# Computed minimum direct gaps for a set of crystals of space group Cmcm

We calculated the minimum direct gaps of 10 crystals of space group Cmcm with r2SCAN+rVV10, using VASP, and collect the results in the table below. The structures entering the calculations were taken from an earlier relaxation with rev-vdW-DF2. The mean atomic mass is included for reference and is fixed by the formula, independent of the calculations.

| crystal | mean atomic mass (u) | minimum direct gap (eV) |
|---|---|---|
| Si2O3 | 21 | 1.0 |
| MoO3 | 36 | 1.2 |
| AlB2As3 | 46 | 0.8 |
| GeS | 52 | 1.1 |
| Sn2O3 | 57 | 2.1 |
| Sb2O3 | 58 | 1.8 |
| SnS | 75 | 0.9 |
| KI | 83 | 4.4 |
| Pb2O3 | 92 | 1.2 |
| SnSe | 99 | 0.5 |

Of all entries, the minimum direct gap is largest for KI, at 4.4 eV, and smallest for SnSe, at 0.5 eV. Across the crystals listed, the mean atomic mass gives no reliable indication of the minimum direct gap.